Computed values of density of states near the Fermi level, surface energy and net spin moment per atom for films that contain copper

For this report, the density of states near the Fermi level, surface energy and net spin moment per atom of 11 films that contain copper were calculated with PBEsol using Quantum ESPRESSO, and the results are collected in the following table.

```
crystal	crystal structure	film	DOS within 0.2 eV of the Fermi level (states/eV per atom)	surface energy (J/m²)	net moment per atom (μB)
MnCuAs(100)	P4/nmm	7.1 Å	0.616	1.1	1.0
CoCu(11-20)	WC type	3.7 Å	1.071	2.3	0.9
CrFeNiCu(110)	P4mm	3.4 Å	1.133	2.5	0.8
CrCuSe2(11-20)	R3m	3.7 Å	0.469	0.5	0.8
Co2Cu3(001)	Immm	18.4 Å	0.998	2.0	0.7
CoCuAg2(100)	Ama2	4.3 Å	1.001	1.3	0.4
CoNiCu4(11-20)	R-3m	3.8 Å	1.368	1.4	0.3
Ni3Cu2(110)	I4/mmm	7.0 Å	1.406	2.4	0.3
CoCu5(001)	P2/m	6.2 Å	0.856	1.7	0.2
NiCu(001)	C2/m	4.2 Å	1.318	2.2	0.2
Ni3Cu4(100)	C2/m	4.1 Å	1.243	2.2	0.2
```

At 1.406 states/eV per atom, the density of states near the Fermi level of Ni3Cu2(110) is the highest in the table, whereas CrCuSe2(11-20) has the lowest density of states near the Fermi level, with 0.469 states/eV per atom. There is a tendency in the table for a higher density of states near the Fermi level to go together with a higher surface energy, even if not every crystal fits it.

One exception can be seen when comparing CoNiCu4(11-20) with CoCu(11-20). Although CoNiCu4(11-20) has the higher density of states near the Fermi level (1.368 states/eV per atom against 1.071 states/eV per atom), its surface energy of 1.4 J/m² is lower than that of CoCu(11-20), which is 2.3 J/m². A mean density of states near the Fermi level of 1.294 states/eV per atom is found for the 5 crystals that contain nickel, against 0.835 states/eV per atom for all the others.